Calculations with LDA in CP2K 2026.2 provide the formation energy and volume per atom of 19 crystals of space group Cm, which are set out in the table below. Unlike the other columns, the mean atomic mass is not calculated but simply follows from the formula of each crystal.

```
crystal	mean atomic mass (u)	formation energy (eV/atom)	volume per atom (Å³)
Ge2BiSbTe4Se	118	-0.0742	29.585
Ga3In3Sb5As	103	-0.1352	29.713
GaSbAs2	85	-0.0511	24.872
In3AsP2	80	-0.2061	25.760
GaIn2As2P	80	-0.2503	24.795
Sc4Te3Se3	80	-1.3711	22.935
AlIn4As3P2	77	-0.2698	25.342
Co3Ni3Sn4TeS3	75	-0.2828	15.712
Si7Ge3Pb2	69	0.1714	22.271
Si4Ge7Sn	62	0.0570	21.817
Ga3AsP2	58	-0.3790	20.497
Ge7SnC4	56	0.5669	15.304
Al2GaIn2P5	51	-0.4199	21.736
Si5Ge2Sn	51	0.0662	21.545
Si7Ge4Sn	50	0.0577	21.207
Al3AsP2	36	-0.5815	20.749
MgZn2O3	34	-2.0087	11.599
Mg2Zn3O5	32	-2.0697	11.610
Al8Si2GeC3	27	0.1614	15.233
```

The formation energy offers little guidance as to the volume per atom here, since the two show no clear connection across the table. The 7 crystals that contain germanium have a mean formation energy of 0.1438 eV/atom, while the remaining ones have a mean of -0.6688 eV/atom. The series Al3AsP2 -0.5815 eV/atom, Ga3AsP2 -0.3790 eV/atom, In3AsP2 -0.2061 eV/atom replaces one element by its heavier counterparts in the same group, and with each replacement the formation energy increases. Whether all of these crystals can be prepared is not something these calculations reveal, and several of them exist so far only on paper.